**Crystals of space group Pm and their mean nearest-neighbour distance and transverse speed of sound**

This section reports the mean nearest-neighbour distance and transverse speed of sound of 17 crystals of space group Pm. The values were computed at the PET-OMat-S level using UPET. The mean atomic mass is not a calculated result. It follows directly from the chemical formula.

```
crystal        mean nearest-neighbour distance (Å)  mean atomic mass (u)  transverse speed of sound (km/s)
Ti3CrCN3                                      2.07                  31.2                              5.54
Ge2SnN4                                       1.88                  45.7                              3.21
Pt4SiGe3                                      2.46                 128.3                              1.86
Zr2HfWSi4                                     2.57                  82.1                              3.45
CsK3Ag2Bi2                                    3.28                 110.5                              1.10
Si2Ge5C5                                      1.90                  39.9                              4.49
TaNbN2                                        2.09                  75.5                              3.96
Zr3NiSi4                                      2.51                  55.6                              2.93
Ni2PtRuSi2Ge2                                 2.39                  76.9                              2.49
Fe2CoNiB4                                     1.96                  34.1                              4.27
V2Co3PtSi2                                    2.36                  66.2                              2.40
HfTiMo2Si4                                    2.52                  66.3                              3.40
ZnCd2HgS4                                     2.47                  77.4                              1.98
Mn3CoB4                                       1.98                  33.4                              4.84
Ti4Ni4PtSi2Ge                                 2.42                  62.5                              3.02
FeCoNi8PdPt                                   2.46                  73.8                              2.81
MnNiB2P2                                      2.01                  32.9                              4.10
```

The transverse speed of sound and the mean atomic mass tend to move in opposite directions. Zr2HfWSi4 and V2Co3PtSi2 run against this tendency. Zr2HfWSi4 has the higher transverse speed of sound (3.45 km/s against 2.40 km/s), yet its mean atomic mass is higher (82.1 u against 66.2 u). A mean transverse speed of sound of 4.40 km/s is found for the 3 crystals that contain boron. The rest of the table gives a mean of 3.05 km/s.